A look at crystals that contain arsenic through their volume per atom and density

For 12 crystals that contain arsenic, we calculated the volume per atom and density with rev-vdW-DF2, using Quantum ESPRESSO. The results are collected in the table that follows. The mean atomic mass was not computed in the calculations but derived from the formula.

```
crystal,mean atomic mass (u),volume per atom (Å³),density (g/cm³)
TaCrAs2Cl2 (P-6m2),75.6,18.9,6.7
RhAsSe3 (C2/m),82.9,22.7,6.1
SiPbAsP (R3m),85.3,23.5,6.0
Pb3As4P2Cl4 (P3m1),86.5,26.9,5.3
NbCrAs2Cl2 (P-6m2),60.9,18.9,5.3
As4SeO (Pc),65.8,20.6,5.3
BAs (P-6m2),42.9,18.6,3.8
BAs (Fmm2),42.9,19.1,3.7
AlBAs2 (Pmm2),46.9,21.7,3.6
B3AsN2 (Cm),22.6,10.5,3.6
AlB2As3 (Fmm2),45.6,21.9,3.5
AlBAsN (Amm2),31.7,16.5,3.2
```

The volume per atom ranges from 10.5 Å³ for B3AsN2 up to 26.9 Å³ for Pb3As4P2Cl4. As a rule of thumb, the mean atomic mass follows the volume per atom here. A crystal whose volume per atom is larger mostly has a mean atomic mass that is higher.

One exception is AlB2As3. Its volume per atom of 21.9 Å³ is larger than the 18.9 Å³ of TaCrAs2Cl2, but its mean atomic mass, at 45.6 u, is lower than that of TaCrAs2Cl2, at 75.6 u. The crystals TaCrAs2Cl2 and BAs (P-6m2) have nearly the same volume per atom, 18.9 Å³ and 18.6 Å³, yet their mean atomic mass differs clearly: 75.6 u against 42.9 u. On average, the volume per atom is 18.1 Å³ for the 6 crystals that contain boron and 21.9 Å³ for the remaining ones.